**Mean nearest-neighbour distance and surface energy for a set of films that contain nickel**

We report here the mean nearest-neighbour distance and surface energy of 12 films that contain nickel, each calculated with SevenNet-0 in SevenNet 0.13.0.

| crystal | crystal structure | film | mean nearest-neighbour distance (Å) | surface energy (J/m²) |
|---|---|---|---|---|
| Mg3NiC4(010) | Immm | 4.3 Å | 1.699 | 0.910 |
| Ni2SiGe(100) | Pmn2_1 | 5.0 Å | 2.289 | 1.266 |
| NiPtSi(100) | I-4m2 | 7.8 Å | 2.362 | 1.391 |
| FeNiPt(11-20) | P3m1 | 5.3 Å | 2.383 | 1.712 |
| VNi3(100) | I4/mmm | 3.5 Å | 2.395 | 2.377 |
| ZrNiRuSi2(100) | I-4m2 | 7.7 Å | 2.415 | 1.634 |
| Ni3Pd(110) | Pmmm | 4.1 Å | 2.438 | 1.414 |
| FeNi(101) | P4/mmm | 8.2 Å | 2.445 | 1.744 |
| FeNi3(100) | Pmmn | 8.1 Å | 2.459 | 1.702 |
| NiPd2RuGe2(100) | P4/nmm | 3.6 Å | 2.462 | 1.419 |
| Al2NiCu2Ag(110) | P4mm | 6.4 Å | 2.497 | 1.107 |
| NiCu2Sn(010) | P2_1/m | 6.4 Å | 2.552 | 0.909 |

No clear relation between surface energy and mean nearest-neighbour distance is apparent in this table. Among the crystals listed, the largest mean nearest-neighbour distance is found for NiCu2Sn(010), at 2.552 Å, while Mg3NiC4(010) has the smallest, at 1.699 Å.